The table lists density of states near the Fermi level, change in volume per atom and distance to the site's neighbours for 8 point defects in crystals that contain silicon. All values were calculated at the PBEsol level with VASP 6.6.1.

| crystal | crystal structure | defect | DOS within 0.4 eV of the Fermi level (states/eV per atom) | change in volume (%) | mean distance to neighbours (Å) |
|---|---|---|---|---|---|
| VSi5C6 | P-4m2 | 10% Sb | 0.25 | 3.8 | 2.08 |
| TaSiC2 | P3m1 | 25% In | 0.25 | 2.1 | 2.15 |
| Si2GeC2 | R3m | 8.33% In | 0.08 | 3.5 | 2.20 |
| SrSi2 | CdI2 type | As-doped, cell of 27 atoms | 0.27 | 0.5 | 2.50 |
| WSi2 | I4/mmm | Mo-doped, −0.5% biaxial strain in the (001) plane, cell of 27 atoms | 0.13 | 0.0 | 2.60 |
| W3Mo2Si10 | C2/m | 10% Al | 0.21 | 1.1 | 2.64 |
| TiSi2 | Cmcm | 25% Ga | 0.33 | 3.1 | 2.77 |
| NaAlSi | P4/nmm | 25% Mg | 0.23 | -3.7 | 3.24 |

In this table, density of states near the Fermi level does not follow change in volume per atom in any clear way. Of all entries, TiSi2 with 25% Ga has the highest density of states near the Fermi level, at 0.33 states/eV per atom, and Si2GeC2 with 8.33% In the lowest, at 0.08 states/eV per atom.